### Fermi velocity and density of states near the Fermi level for a set of crystals of two elements

Here we present Fermi velocity and density of states near the Fermi level for 13 crystals of two elements, all calculated with vdW-DF-cx in SIESTA.

| crystal | structure | mean Fermi velocity (×10⁵ m/s) | DOS within 0.2 eV of the Fermi level (states/eV per atom) |
|---|---|---|---|
| SiGe | NiAs type | 11.700 | 0.3 |
| NiRu3 | Immm | 3.386 | 1.2 |
| TaS2 | R-3m | 5.263 | 0.5 |
| TiRu | CsCl type | 6.816 | 0.3 |
| TiAl | NiAs type | 3.051 | 1.2 |
| BaIn | CsCl type | 5.221 | 0.8 |
| WMo2 | Fmmm | 7.309 | 0.6 |
| ScAl3 | Cu3Au type | 7.429 | 0.3 |
| VN | rock salt | 4.430 | 0.8 |
| NiSi2 | fluorite | 6.965 | 0.3 |
| LaTe | rock salt | 6.960 | 0.7 |
| YBr | P-3m1 | 2.089 | 1.3 |
| PtRu | P4/nmm | 5.351 | 0.9 |

The Fermi velocity and the density of states near the Fermi level broadly move in opposite directions: where the Fermi velocity is higher, the density of states near the Fermi level is mostly lower. The trend does not hold for WMo2 and TiRu. Although WMo2 has the higher Fermi velocity (7.309 ×10⁵ m/s versus 6.816 ×10⁵ m/s), its density of states near the Fermi level of 0.6 states/eV per atom is higher than the 0.3 states/eV per atom of TiRu.